Each row is one of 11 crystals that contain tantalum, and the columns give the longitudinal speed of sound and Poisson's ratio. The numbers are calculated, using PET-MAD-S 1.6 as implemented in UPET.

| crystal | longitudinal speed of sound (km/s) | Poisson's ratio |
|---|---|---|
| TaNbN2 (Pmm2) | 6.965 | 0.19 |
| HfTaNb2N4 (P3m1) | 6.881 | 0.18 |
| Zr2TaC2N (I4/mmm) | 6.787 | 0.22 |
| TaWMoSi6 (Fmm2) | 6.784 | 0.16 |
| TaNbC2 (P4/mmm) | 6.121 | 0.26 |
| LiTa2SbN4 (I-4m2) | 5.654 | 0.30 |
| TaVSi (P3m1) | 4.801 | 0.40 |
| TaNbBiAs (Cm) | 4.553 | 0.25 |
| TaNb5Sb6 (Cm) | 4.516 | 0.31 |
| TaPd8 (I4/mmm) | 4.456 | 0.34 |
| Ta3W4 (R3) | 4.093 | 0.31 |

The Poisson's ratio and the longitudinal speed of sound mostly pull in opposite directions here. Where the Poisson's ratio is higher, the longitudinal speed of sound is usually lower. One pair that breaks the pattern is TaVSi and Ta3W4. The Poisson's ratio of TaVSi is 0.40 and that of Ta3W4 is 0.31, yet the longitudinal speed of sound of TaVSi, 4.801 km/s, is higher than the 4.093 km/s of Ta3W4. The same thing happens with TaNbN2 and TaWMoSi6. TaNbN2 has a higher Poisson's ratio than TaWMoSi6 (0.19 versus 0.16), and still its longitudinal speed of sound is higher, 6.965 km/s compared with 6.784 km/s.